## The mean nearest-neighbour distance and density of crystals that contain aluminium

The table below holds 8 crystals that contain aluminium. Its columns give the mean nearest-neighbour distance and density. The values come from calculations with PET-OMAD-S+D3(BJ) in UPET 0.3.1. Unlike the other columns, the mean atomic mass is not computed. It is taken from the formula.

\begin{tabular}{lrrrr}
\hline
crystal & structure & mean nearest-neighbour distance (Å) & density (g/cm³) & mean atomic mass (u) \\
\hline
ScAl2BiO6 & I-42m & 1.95 & 6.8 & 40 \\
AlGa2Sb3 & P3m1 & 2.62 & 5.3 & 89 \\
AlGa5N6 & P31m & 1.91 & 5.8 & 38 \\
AlGaIn2As4 & P-42m & 2.49 & 5.3 & 78 \\
Al2GaSb3 & P3m1 & 2.62 & 4.8 & 81 \\
Al2AsP & P3m1 & 2.37 & 3.2 & 40 \\
Sc2AlGa2N5 & R3m & 2.12 & 5.6 & 33 \\
LaLuAl2O6 & P4/mmm & 2.00 & 7.6 & 46 \\
\hline
\end{tabular}

Crystals with a larger mean nearest-neighbour distance mostly have a higher mean atomic mass as well. This is a tendency, not a strict rule. Sc2AlGa2N5 and ScAl2BiO6 do not fit the tendency. Sc2AlGa2N5 has a larger mean nearest-neighbour distance (2.12 Å, against 1.95 Å for ScAl2BiO6). Its mean atomic mass is lower all the same (33 u, against 40 u).